Listed here are density of states near the Fermi level and surface energy for 17 films with (100) faces. They were obtained from calculations with CP2K at the PBE level.

```
crystal          crystal structure    film  DOS within 0.2 eV of the Fermi level (states/eV per atom)  surface energy (J/m²)
NbW2(100)                   I4/mmm   8.0 Å                                                      1.007                -74.532
CsRb(100)                   P4/mmm  10.4 Å                                                      1.043                  0.075
ZrWTe8(100)                   P422  19.8 Å                                                      0.533                  0.137
NiPb3P4(100)                 I-42m   8.9 Å                                                      0.418                  0.292
Au9HgSn2(100)                   C2   8.8 Å                                                      0.319                  0.477
Ag3Sn(100)                    Pmmn   9.8 Å                                                      0.263                  0.558
BaCuRuAs2(100)               I-4m2   6.2 Å                                                      0.419                  0.688
RuWO4(100)                    Cmmm   6.8 Å                                                      0.658                  1.117
YAlGe(100)                    Cmcm   4.1 Å                                                      0.420                  1.148
ZrTiSi2Ge2(100)                 C2   8.8 Å                                                      0.508                  1.423
LaNiBN(100)                 P4/nmm   3.8 Å                                                      0.593                  1.466
Ni2SiGe(100)                Pmn2_1   5.1 Å                                                      0.489                  1.573
AlCo(100)                     Pmmn   5.4 Å                                                      0.560                  1.987
ZrGe(100)                     Pnma  14.2 Å                                                      0.506                  1.991
Al5Co2Rh3(100)                C2/m  18.0 Å                                                      0.393                  2.226
NbCr3C4(100)                  C2/m   9.6 Å                                                      0.540                  2.520
HfCo2Si2(100)               I4/mmm   9.3 Å                                                      0.858                  2.669
```

The density of states near the Fermi level and the surface energy show no consistent trend with respect to each other here. Splitting the table by whether the crystals contain tungsten gives mean densities of states near the Fermi level of 0.733 states/eV per atom for those 3 crystals and 0.523 states/eV per atom for the others.